Crystals of space group P4mm: band gaps

The table lists the band gaps of 6 crystals of space group P4mm, calculated with SCAN in GPAW. The structures had been relaxed beforehand with PBE. Mean atomic masses come from the chemical formulas, not from the calculations.

```
crystal     band gap (eV)  mean atomic mass (u)
InTlBrCl            2.068                108.64
CaTiO3              2.786                 27.19
LiZnFe2As2          0.000                 55.64
BaTiO3              2.200                 46.64
Fe4AsP              0.000                 54.88
SrTiO3              2.301                 36.70
```

The series CaTiO3 2.786 eV, SrTiO3 2.301 eV, BaTiO3 2.200 eV shows the band gap going down at each step down the group. On the whole, entries whose mean atomic mass is higher show a smaller band gap. Despite a mean atomic mass of 108.64 u, higher than the 54.88 u of Fe4AsP, InTlBrCl has a band gap of 2.068 eV, which is larger than the 0.000 eV of Fe4AsP.